### Computed values of band gaps for crystals that contain gallium

The table below lists the band gaps of 8 crystals that contain gallium, as calculated with QSGW in VASP 6.6.1. The calculations were performed on structures previously relaxed with r2SCAN. No calculation is needed for the mean atomic mass, which is determined by the formula of each crystal.

```
crystal                band gap (eV)  mean atomic mass (u)
Mg2Al3GaO8 (R-3m)                8.5                  23.4
Mg2AlGa3O8 (R-3m)                7.2                  29.5
La2AlGaO6 (R-3)                  6.9                  47.1
LiGaS2 (I-42d)                   5.4                  35.2
LiGaSeS (I2_12_12_1)             4.7                  46.9
AlGa2Ag3O6 (C2/m)                3.1                  48.8
GaAlAs2 (P3m1)                   2.1                  61.6
NbGaPt (half-Heusler)            0.9                 119.2
```

The band gap ranges from 0.9 eV for NbGaPt to 8.5 eV for Mg2Al3GaO8. The mean atomic mass and the band gap are seen to move in opposite directions in most cases, so that crystals with a higher mean atomic mass tend to show a smaller band gap. If La2AlGaO6 is compared with LiGaS2, the tendency is seen to be reversed. The mean atomic mass of La2AlGaO6 (47.1 u) is higher than that of LiGaS2 (35.2 u), whereas its band gap (6.9 eV) is larger than that of LiGaS2 (5.4 eV).